The table lists minimum direct gap and effective electron mass for 16 crystals that contain silicon. All values were calculated with WC in SIESTA. Before these calculations, all structures had been relaxed with PBE.

```
crystal           minimum direct gap (eV)  electron mass (mₑ)
Cd2SiSnN4 (Pc)                      0.611               0.126
SiGe (R3m)                          0.666               0.250
Si2PbN4 (Pm)                        0.831               0.381
Si2GeSn3N8 (C2)                     0.951               0.189
Si4PbC5 (R3m)                       1.149               0.370
Si2SnC3 (Cm)                        1.241               0.304
Si3Ge3N8 (R-3m)                     1.429               0.318
HfSi3GeSnN8 (Pm)                    2.014               0.370
Mg2SiSnN4 (I-4)                     2.413               0.252
SiGeSnO6 (P2)                       2.610               0.495
ZrSi5N8 (I-4)                       3.269               1.006
Si4GeC5 (R3m)                       3.307               0.370
Hf2SiGeO8 (I-4)                     4.409               1.211
LuYSi2O7 (C2/m)                     4.692               0.482
YAlSi2O7 (C2/m)                     4.715               0.488
HfSi3O8 (C2)                        5.561               0.707
```

Of all entries, Hf2SiGeO8 shows the largest effective electron mass (1.211 mₑ) and Cd2SiSnN4 the smallest (0.126 mₑ). Mostly, the effective electron mass is larger in crystals whose minimum direct gap is larger.

Against the trend, Mg2SiSnN4 has a larger minimum direct gap than Si2PbN4, 2.413 eV against 0.831 eV, and an effective electron mass that is smaller, 0.252 mₑ against 0.381 mₑ. Also against the tendency: LuYSi2O7 has a larger minimum direct gap than ZrSi5N8 (4.692 eV and 3.269 eV), while its effective electron mass is smaller (0.482 mₑ and 1.006 mₑ). The minimum direct gap of ZrSi5N8 (3.269 eV) hardly differs from that of Si4GeC5 (3.307 eV). Their effective electron mass, at 1.006 mₑ and 0.370 mₑ, differs a good deal.

Such calculations leave open whether all of these crystals can be made. Some of them exist only on paper.